**A look at density, mean nearest-neighbour distance, minimum optical phonon frequency and maximum zone-centre phonon frequency without LO shift in crystals that contain nitrogen**

Calculations with MACE-MPA-0, run in MACE, supplied the density, mean nearest-neighbour distance, minimum optical phonon frequency and maximum zone-centre phonon frequency without LO shift of the 9 crystals that contain nitrogen collected in the table below.

| crystal | structure | density (g/cm³) | mean nearest-neighbour distance (Å) | min. optical phonon at Γ (cm⁻¹) | max. phonon at Γ, no LO shift (cm⁻¹) |
|---|---|---|---|---|---|
| SrCN2 | R-3m | 3.002 | 1.5923 | 182.95 | 1985 |
| In5BP3N3 | Cm | 5.426 | 2.1153 | -553.90 | 816 |
| VBiN2F2 | Cmmm | 6.195 | 1.9964 | -150.36 | 733 |
| In3BN4 | P3m1 | 6.221 | 1.9497 | -243.75 | 1068 |
| ScIn2BN4 | C2/m | 6.310 | 2.0593 | -693.26 | 644 |
| YScIn2N4 | P2/m | 6.660 | 2.3278 | 85.34 | 512 |
| Ti2Mo2CN | Pm | 7.070 | 2.0878 | 96.89 | 560 |
| Hf2NbN | Cmmm | 11.713 | 2.2006 | 71.47 | 466 |
| Ta3W2N5 | Amm2 | 15.621 | 2.1904 | 66.16 | 492 |

The density and the maximum zone-centre phonon frequency without LO shift tend to pull in opposite directions: where the density is higher, the maximum zone-centre phonon frequency without LO shift is usually lower. The comparison between In3BN4 and In5BP3N3 breaks the pattern. The density is 6.221 g/cm³ for In3BN4 and 5.426 g/cm³ for In5BP3N3, but the maximum zone-centre phonon frequency without LO shift of In3BN4, 1068 cm⁻¹, is higher than the 816 cm⁻¹ found for In5BP3N3. The highest maximum zone-centre phonon frequency without LO shift in the table belongs to SrCN2, at 1985 cm⁻¹, while Hf2NbN sits at the other end with 466 cm⁻¹. Any negative value among the phonon frequencies in the table should be read as an imaginary frequency. Such a frequency signals that the structure cannot remain stable in the form shown.